**Computed shear modulus, formation energy, Debye temperature and lattice parameter a for crystals of space group P2_1**

Listed here are 16 crystals of space group P2_1 together with their shear modulus, formation energy, Debye temperature and lattice parameter a, which were computed with SevenNet-l3i5 using SevenNet 0.13.0.

```
crystal    shear modulus (GPa)  formation energy (eV/atom)  elastic Debye temperature (K)  a (Å)
HfSi2SnO8                   17                       -2.55                          274.8  5.578
SiGeP2O                     21                       -0.59                          316.7  5.931
CoPdGe2                     23                       -0.26                          220.1  4.741
Ga2FeCo                     27                       -0.17                          261.4  4.693
FeCoSn2                     35                        0.11                          261.4  5.086
GaCo2As                     41                       -0.26                          315.2  4.624
TiSiN2O                     43                       -1.75                          541.1  5.637
CoIrSiGe                    46                       -0.42                          289.1  4.630
CoNiSiGe                    48                       -0.38                          367.6  4.558
Ru2SiGe                     49                       -0.46                          325.3  4.811
CoIrSi2                     54                       -0.58                          333.4  4.566
LuNbO4                      77                       -3.05                          462.5  5.221
AlGaInN3                    80                       -0.62                          541.0  5.712
ScNbO4                      84                       -2.97                          610.7  5.120
NbAlO4                      87                       -2.62                          640.4  4.984
ZrHf3O8                     94                       -3.49                          477.8  5.192
```

The shear modulus and the Debye temperature tend to rise together: where the shear modulus is higher, the Debye temperature is mostly higher too. The tendency does not hold for every pair. CoIrSi2 has the higher shear modulus (54 GPa against 43 GPa for TiSiN2O), yet its Debye temperature of 333.4 K is lower than that of TiSiN2O, at 541.1 K. The Debye temperature is highest for NbAlO4, at 640.4 K, and lowest for CoPdGe2, at 220.1 K.